UPET was used to calculate the longitudinal speed of sound and maximum zone-centre phonon frequency without LO shift of 11 crystals that contain strontium with PET-MAD-S 1.6, and the results were entered in the table.

| crystal | structure | longitudinal speed of sound (km/s) | max. phonon at Γ, no LO shift (cm⁻¹) |
|---|---|---|---|
| RbSrBi | Imm2 | 2.52 | 111 |
| SrSn2 | P4_332 | 2.92 | 180 |
| SrPd2GeAs | I4mm | 4.08 | 194 |
| SrLi2CdSb2 | Pmc2_1 | 3.26 | 333 |
| Sr3CdF8 | Pm-3m | 5.09 | 366 |
| Sr2LiPt | R3m | 2.88 | 397 |
| SrAu2SiS4 | I222 | 2.85 | 493 |
| SrZrO3 | cubic perovskite | 7.31 | 557 |
| SrInN | P4_2/mmc | 4.40 | 560 |
| SrNbO3 | cubic perovskite | 7.14 | 639 |
| Ba2SrSO6 | Fm-3m | 6.04 | 756 |

Of the crystals listed, SrZrO3 had the highest longitudinal speed of sound, 7.31 km/s, and RbSrBi had the lowest longitudinal speed of sound, 2.52 km/s. The crystals with the higher maximum zone-centre phonon frequency without LO shift generally also had the higher longitudinal speed of sound. The tendency did not hold for SrAu2SiS4 and SrPd2GeAs. With a higher maximum zone-centre phonon frequency without LO shift (493 cm⁻¹ against 194 cm⁻¹), SrAu2SiS4 nevertheless had the lower longitudinal speed of sound of the two (2.85 km/s against 4.08 km/s). SrZrO3 and SrInN had nearly the same maximum zone-centre phonon frequency without LO shift, 557 cm⁻¹ and 560 cm⁻¹, but clearly different values of longitudinal speed of sound, 7.31 km/s and 4.40 km/s. Taken separately, the 3 crystals that contain oxygen averaged 6.83 km/s in longitudinal speed of sound, while the others averaged 3.50 km/s.

The calculations did not settle whether each of these crystals can be made. Some of them exist only on paper.